Computed values for crystals of space group P4/mmm that contain cobalt: mean nearest-neighbour distance and elastic constant C12

The mean nearest-neighbour distance and elastic constant C12 of 10 crystals of space group P4/mmm that contain cobalt are shown below. They were computed with UPET at the PET-OMat-S level.

| crystal | mean nearest-neighbour distance (Å) | C12 (GPa) |
|---|---|---|
| Ti2AlCo | 2.64 | 73 |
| CoPdRu2 | 2.59 | 128 |
| TiNbAl2Co4 | 2.55 | 104 |
| TiCo6W | 2.52 | 60 |
| AlCo6Mo | 2.52 | 150 |
| AlCo2Ir | 2.51 | 75 |
| Mn5Co4Pd | 2.50 | 126 |
| VCr5Co4 | 2.48 | 119 |
| MnFe5CoNi | 2.45 | 59 |
| Mn2GaCoN | 2.04 | 136 |

The mean nearest-neighbour distance of Ti2AlCo is 2.64 Å. This is the largest value in the table. The mean nearest-neighbour distance of Mn2GaCoN is the smallest, at 2.04 Å. The mean nearest-neighbour distance does not follow the elastic constant C12 in any clear way here.